This table holds calculated maximum gap near the Fermi level and maximum atomic spin moment for 13 point defects in crystals that contain oxygen. The calculations used AM05 and were run in VASP. The geometries come from a prior relaxation carried out with r2SCAN.

```json
[
  {"crystal": "ScTaO4", "crystal structure": "P2/c", "defect": "Zr-doped, cell of 24 atoms", "max. gap near the Fermi level (eV)": 4.0, "max. spin moment of an atom (μB)": 0.15},
  {"crystal": "Sr2SnO4", "crystal structure": "Cmce", "defect": "Bi-doped, cell of 28 atoms", "max. gap near the Fermi level (eV)": 2.0, "max. spin moment of an atom (μB)": 0.16},
  {"crystal": "CdSiSnO5", "crystal structure": "C2/c", "defect": "Al-doped, cell of 32 atoms", "max. gap near the Fermi level (eV)": 2.3, "max. spin moment of an atom (μB)": 0.17},
  {"crystal": "Ba3Nb2O8", "crystal structure": "R-3m", "defect": "Sn-doped, cell of 26 atoms", "max. gap near the Fermi level (eV)": 3.7, "max. spin moment of an atom (μB)": 0.22},
  {"crystal": "Si3SnO8", "crystal structure": "Immm", "defect": "Bi-doped, cell of 48 atoms", "max. gap near the Fermi level (eV)": 1.7, "max. spin moment of an atom (μB)": 0.24},
  {"crystal": "In2Si2O7", "crystal structure": "C2/m", "defect": "Pb-doped, cell of 33 atoms", "max. gap near the Fermi level (eV)": 2.1, "max. spin moment of an atom (μB)": 0.25},
  {"crystal": "BaAl2O4", "crystal structure": "P6_322", "defect": "P-doped, cell of 42 atoms", "max. gap near the Fermi level (eV)": 2.9, "max. spin moment of an atom (μB)": 0.32},
  {"crystal": "Ga2O3", "crystal structure": "R-3c", "defect": "16.7% N", "max. gap near the Fermi level (eV)": 1.6, "max. spin moment of an atom (μB)": 0.52},
  {"crystal": "Ge3SnO8", "crystal structure": "P2", "defect": "Ge vacancy (site 1 of 3), cell of 23 atoms", "max. gap near the Fermi level (eV)": 1.6, "max. spin moment of an atom (μB)": 0.54},
  {"crystal": "Al2O3", "crystal structure": "C2/m", "defect": "Al vacancy (4-fold site), cell of 29 atoms", "max. gap near the Fermi level (eV)": 4.5, "max. spin moment of an atom (μB)": 0.64},
  {"crystal": "ThHf2O6", "crystal structure": "P-31m", "defect": "Hf interstitial, cell of 28 atoms", "max. gap near the Fermi level (eV)": 3.3, "max. spin moment of an atom (μB)": 0.65},
  {"crystal": "Na2MoO4", "crystal structure": "spinel", "defect": "Mo vacancy, cell of 27 atoms", "max. gap near the Fermi level (eV)": 1.9, "max. spin moment of an atom (μB)": 1.22},
  {"crystal": "MnAl2O4", "crystal structure": "spinel", "defect": "Bi-doped, cell of 56 atoms", "max. gap near the Fermi level (eV)": 2.2, "max. spin moment of an atom (μB)": 4.32}
]
```

Knowing the maximum gap near the Fermi level of a crystal in this set says little about its maximum atomic spin moment. Of the crystals in the table, Bi-doped MnAl2O4 has the largest maximum atomic spin moment, at 4.32 μB, and Zr-doped ScTaO4 has the smallest maximum atomic spin moment, at 0.15 μB. The mean maximum atomic spin moment is 1.76 μB for the 3 crystals that contain aluminium and 0.41 μB for all other crystals in the table.